### Crystals of space group P2 that contain oxygen: transverse speed of sound, lattice parameter a and Young's modulus

The table lists transverse speed of sound, lattice parameter a and Young's modulus for 11 crystals of space group P2 that contain oxygen, calculated with MACE-MPA-0+D3(BJ) in MACE 0.3.16.

| crystal | transverse speed of sound (km/s) | a (Å) | Young's modulus (GPa) |
|---|---|---|---|
| TaNbAl2O8 | 3.797 | 4.57 | 232 |
| HfSi2SnO8 | 3.563 | 5.31 | 202 |
| Sc2TaNbO8 | 3.402 | 4.82 | 177 |
| Y2TaNbO8 | 3.176 | 5.13 | 170 |
| Y2TaSbO8 | 3.143 | 5.14 | 169 |
| KNa5Sb2O8 | 3.024 | 5.47 | 98 |
| ScTa2InO8 | 3.013 | 4.85 | 180 |
| La2TaNbO8 | 2.913 | 5.30 | 152 |
| Lu2TaNbO8 | 2.710 | 5.05 | 170 |
| Hf2TiSnO8 | 2.620 | 5.57 | 127 |
| K3Na3Sb2O8 | 2.277 | 5.56 | 55 |

Where the lattice parameter a is larger, the Young's modulus is mostly lower. An exception: the lattice parameter a of HfSi2SnO8 is larger than that of Lu2TaNbO8 (5.31 Å against 5.05 Å), whereas its Young's modulus is higher (202 GPa against 170 GPa). Down the group, the lattice parameter a grows steadily: Sc2TaNbO8 4.82 Å, Y2TaNbO8 5.13 Å, La2TaNbO8 5.30 Å.